Below are 17 crystals of two elements, each with its elastic constant C13, volume per atom and density as calculated with MACE-MPA-0 in MACE.

<table>
<tr><th>crystal</th><th>structure</th><th>C13 (GPa)</th><th>volume per atom (Å³)</th><th>density (g/cm³)</th></tr>
<tr><td>SrSi2</td><td>I4/mmm</td><td>3.52</td><td>28.1</td><td>2.829</td></tr>
<tr><td>Ge7Sn</td><td>P3m1</td><td>37.07</td><td>24.9</td><td>5.233</td></tr>
<tr><td>Ge9Sn</td><td>R3m</td><td>39.20</td><td>24.5</td><td>5.240</td></tr>
<tr><td>Si9Pb</td><td>I-4m2</td><td>57.79</td><td>22.2</td><td>3.445</td></tr>
<tr><td>Si9Ge</td><td>I-4m2</td><td>63.87</td><td>20.7</td><td>2.613</td></tr>
<tr><td>Ba2O3</td><td>I4_1md</td><td>51.26</td><td>19.6</td><td>5.481</td></tr>
<tr><td>NbMo4</td><td>I4/mmm</td><td>123.29</td><td>16.5</td><td>9.583</td></tr>
<tr><td>CoAg</td><td>WC type</td><td>67.62</td><td>14.7</td><td>9.403</td></tr>
<tr><td>LiZn7</td><td>P-6m2</td><td>48.39</td><td>14.7</td><td>6.558</td></tr>
<tr><td>TiCu</td><td>R-3m</td><td>95.83</td><td>14.5</td><td>6.380</td></tr>
<tr><td>CuRu3</td><td>P-6m2</td><td>156.47</td><td>13.5</td><td>11.237</td></tr>
<tr><td>NiPd</td><td>NiAs type</td><td>108.93</td><td>13.4</td><td>10.237</td></tr>
<tr><td>Ta5Co11</td><td>P4mm</td><td>179.85</td><td>12.8</td><td>12.624</td></tr>
<tr><td>Ni4Pd</td><td>R-3m</td><td>121.54</td><td>12.0</td><td>9.458</td></tr>
<tr><td>FeCo4</td><td>I4/mmm</td><td>158.21</td><td>11.2</td><td>8.635</td></tr>
<tr><td>SiC</td><td>P-6m2</td><td>-17.29</td><td>10.9</td><td>3.044</td></tr>
<tr><td>CrC</td><td>WC type</td><td>164.09</td><td>8.2</td><td>6.500</td></tr>
</table>

Ranking the crystals by density and by elastic constant C13 gives broadly similar orders, with a higher density usually meaning a higher elastic constant C13. NiPd departs from this tendency: its density is higher than that of CrC (10.237 g/cm³ against 6.500 g/cm³), yet its elastic constant C13 is lower (108.93 GPa against 164.09 GPa).

Likewise, Ge7Sn reaches a higher density than Si9Ge, 5.233 g/cm³ compared with 2.613 g/cm³, while its elastic constant C13 is lower, with 37.07 GPa for Ge7Sn and 63.87 GPa for Si9Ge. The elastic constant C13 ranges from -17.29 GPa for SiC to 179.85 GPa for Ta5Co11.